Table of calculated distance to the site's neighbours, maximum atomic spin moment and change in volume per atom: point defects in crystals that contain caesium

The table reports distance to the site's neighbours, maximum atomic spin moment and change in volume per atom for 9 point defects in crystals that contain caesium. These values were not measured but calculated, with PBEsol in VASP.

| crystal | crystal structure | defect | mean distance to neighbours (Å) | max. spin moment of an atom (μB) | change in volume (%) |
|---|---|---|---|---|---|
| CsFe2SiAs | I4mm | K-doped, cell of 25 atoms | 3.567 | 1.39 | -1.520 |
| Cs6ZnSnS6 | Cm | Cl-doped, cell of 28 atoms | 2.835 | 0.24 | 0.670 |
| CsCdBr3 | P6_3/mmc | Au-doped, cell of 30 atoms | 2.775 | 0.35 | 0.158 |
| CsNiCl3 | P6_3/mmc | 25% Cu | 2.439 | 1.43 | 0.894 |
| CsMn2P2 | I4/mmm | 10% As | 2.361 | 1.82 | 0.735 |
| Cs2Mn3S4 | Ibam | 16.7% Fe | 2.307 | 4.18 | -3.974 |
| CsGaRe2O6 | P4/mmm | 16.7% N | 1.898 | 0.36 | 0.181 |
| Cs2NiO2 | I4/mmm | Li-doped, cell of 25 atoms | 1.780 | 1.13 | -0.953 |
| CsCSN | Pnma | 25% B | 1.316 | 0.36 | -0.243 |

Within this set, the change in volume per atom cannot be inferred from the maximum atomic spin moment, as no clear trend connects the two. The largest maximum atomic spin moment in the table is found for Cs2Mn3S4 with 16.7% Fe (4.18 μB), and the smallest maximum atomic spin moment for Cl-doped Cs6ZnSnS6 (0.24 μB).